Crystals that contain iron: Fermi velocity and net spin moment per atom

For 15 crystals that contain iron, the Fermi velocity and net spin moment per atom were calculated with LDA in Quantum ESPRESSO and are given in the table. The crystal structures were relaxed beforehand with PBEsol. The mean atomic mass is not a calculated result. It follows from the formula.

| crystal | mean Fermi velocity (×10⁵ m/s) | mean atomic mass (u) | net moment per atom (μB) |
|---|---|---|---|
| FeCoNiPt (Pmmm) | 3.50 | 92.14 | 1.4 |
| Fe3Ni (Fm-3m) | 1.98 | 56.56 | 2.1 |
| FeNi (CsCl type) | 2.55 | 57.27 | 1.7 |
| MnFeCo (P3m1) | 2.87 | 56.57 | 0.0 |
| MnFe2Co (P4/mmm) | 2.86 | 56.39 | 0.0 |
| MnAlFe2 (Heusler) | 1.10 | 48.40 | 0.5 |
| FeCo (Cmmm) | 3.42 | 57.39 | 2.2 |
| AlFePdRh (Pmmm) | 2.65 | 73.04 | 0.8 |
| NbFeCoSi (F-43m) | 2.25 | 58.94 | 0.5 |
| FeCoPd (P3m1) | 2.36 | 73.73 | 1.5 |
| FeNiPt2 (P2/m) | 3.41 | 126.17 | 1.1 |
| MnFeNi2 (Pmmm) | 2.12 | 57.04 | 1.2 |
| Mn2FeCo (P4/mmm) | 1.98 | 56.16 | 1.7 |
| FeNiPdPt (Pmmm) | 3.01 | 104.01 | 1.1 |
| Fe2NiPt (I4/mmm) | 4.15 | 91.37 | 1.6 |

Mean atomic mass and Fermi velocity tend to rise together in this table. Compare NbFeCoSi with MnFeCo: mean atomic mass 58.94 u against 56.57 u, Fermi velocity 2.25 ×10⁵ m/s against 2.87 ×10⁵ m/s. The mean atomic mass of NbFeCoSi is higher, yet its Fermi velocity is lower.